The table lists the change in volume per atom and distance to the site's neighbours of 11 point defects in crystals that contain ruthenium, calculated with r2SCAN in the unnamed code.

<table>
<tr><th>crystal</th><th>crystal structure</th><th>defect</th><th>change in volume (%)</th><th>mean distance to neighbours (Å)</th></tr>
<tr><td>V15Ru</td><td>Pm-3m</td><td>Cr-doped, cell of 32 atoms</td><td>-0.52</td><td>2.54</td></tr>
<tr><td>MnRu2Sb</td><td>Heusler</td><td>Fe-doped, cell of 32 atoms</td><td>-0.11</td><td>2.66</td></tr>
<tr><td>Al2NiRu</td><td>Heusler</td><td>Ga-doped, cell of 32 atoms</td><td>0.14</td><td>2.53</td></tr>
<tr><td>RuSi</td><td>P2_13</td><td>6.25% Ir</td><td>0.34</td><td>2.71</td></tr>
<tr><td>Ba2LaRuO6</td><td>R-3</td><td>F-doped, cell of 30 atoms</td><td>0.55</td><td>2.17</td></tr>
<tr><td>Ru</td><td>hcp</td><td>4.17% Ag</td><td>0.95</td><td>2.72</td></tr>
<tr><td>LaSc2RuO6</td><td>R3</td><td>25% Zr</td><td>1.73</td><td>2.11</td></tr>
<tr><td>Ti4AlRu5</td><td>P4/mmm</td><td>12.5% Hf</td><td>1.80</td><td>2.86</td></tr>
<tr><td>Al6Cu3IrRu4</td><td>Amm2</td><td>8.33% Sn</td><td>2.26</td><td>2.58</td></tr>
<tr><td>ThRu2Ge2</td><td>I4/mmm</td><td>Bi-doped, cell of 25 atoms</td><td>2.75</td><td>2.67</td></tr>
<tr><td>RuO3</td><td>P6_322</td><td>S-doped, cell of 24 atoms</td><td>4.46</td><td>1.96</td></tr>
</table>

The data give no clear connection between change in volume per atom and distance to the site's neighbours. Averaged over the 3 crystals that contain oxygen, the change in volume per atom is 2.25 %. For the rest of the table the mean is 0.95 %. S-doped RuO3 shows the largest change in volume per atom in the table (4.46 %). The smallest change in volume per atom belongs to Cr-doped V15Ru (-0.52 %).